## Lattice parameter a, net spin moment per atom and density of crystals with the cubic perovskite structure that contain oxygen

The table below lists the lattice parameter a, net spin moment per atom and density of 11 crystals with the cubic perovskite structure that contain oxygen, calculated with r2SCAN in the unnamed code.

```
crystal  a (Å)  net moment per atom (μB)  density (g/cm³)
BiFeO3    3.87                       0.8            8.993
BaFeO3    3.94                       0.8            6.552
BaMnO3    3.91                       0.6            6.660
BaRuO3    4.02                       0.5            7.313
RuPbO3    3.96                       0.4            9.506
SrRuO3    3.94                       0.4            6.429
CaRuO3    3.89                       0.4            5.333
VAlO3     3.59                       0.4            4.504
PaBaO3    4.49                       0.2            7.638
SrVO3     3.84                       0.2            5.468
SrCrO3    3.81                       0.0            5.625
```

As a rule, the density and the lattice parameter a go up together here, though not in every case. It does not hold for BiFeO3 and BaFeO3. Here the crystal with the higher density, BiFeO3 (8.993 g/cm³ against 6.552 g/cm³), is also the one whose lattice parameter a is smaller (3.87 Å against 3.94 Å). In the series CaRuO3 5.333 g/cm³, SrRuO3 6.429 g/cm³, BaRuO3 7.313 g/cm³, only one element changes, moving down its group, and the density goes up at every step.